The table below lists the density of states near the Fermi level, distance to the site's neighbours and change in volume per atom of 14 point defects in crystals that contain silver, all calculated with PBEsol in VASP 6.6.1.

```
crystal     crystal structure                                                             defect  DOS within 0.4 eV of the Fermi level (states/eV per atom)  mean distance to neighbours (Å)  change in volume (%)
Ta2Cu3Ag                 P3m1                                                              25% W                                                       0.56                           2.7746                 -1.46
MgCd4Ag5               P4/mmm                                                             10% Pd                                                       0.27                           3.0234                 -0.96
InAgSe2                  R-3m                                         Zn-doped, cell of 28 atoms                                                       0.40                           2.6810                 -1.72
Cu2AgSn                  Pmm2                                                             25% Zn                                                       0.28                           2.7085                 -3.47
ZnAgPt2                  Pmmm  In-doped, +1% biaxial strain in the (100) plane, cell of 32 atoms                                                       0.34                           2.8219                  0.52
Ag5Pb2O6                P-31m                                         Au-doped, cell of 26 atoms                                                       0.12                           2.2992                  0.06
Co7Ag3Rh2                P3m1                                                           14.3% Al                                                       0.96                           2.6687                  2.45
Al4Ag                   P-6m2                                         Ga-doped, cell of 40 atoms                                                       0.38                           2.8633                  0.15
Cu3Ag3Au2                P4mm                                         Cd-doped, cell of 32 atoms                                                       0.27                           2.7555                  0.54
NiAg2Sn                P4/nmm                                                           12.5% Cd                                                       0.44                           2.8979                  1.51
Cu4AgRh3                 P3m1                                                           6.25% Mn                                                       0.84                           2.6277                  0.18
Lu2AgIrBi2                R3m                                         Pd-doped, cell of 24 atoms                                                       0.18                           2.8528                 -0.92
AlCuAg                   Imm2                                                           11.1% Cd                                                       0.24                           2.8569                  1.65
Ag2F                CdI2 type                                         Bi-doped, cell of 27 atoms                                                       0.17                           2.5226                  3.11
```

The distance to the site's neighbours and the density of states near the Fermi level do not appear to be related in any systematic way here. Although their distance to the site's neighbours is nearly identical, 2.6810 Å for Zn-doped InAgSe2 and 2.6687 Å for Co7Ag3Rh2 with 14.3% Al, the two differ clearly in density of states near the Fermi level, with 0.40 states/eV per atom and 0.96 states/eV per atom. The density of states near the Fermi level is highest for Co7Ag3Rh2 with 14.3% Al (0.96 states/eV per atom) and lowest for Au-doped Ag5Pb2O6 (0.12 states/eV per atom).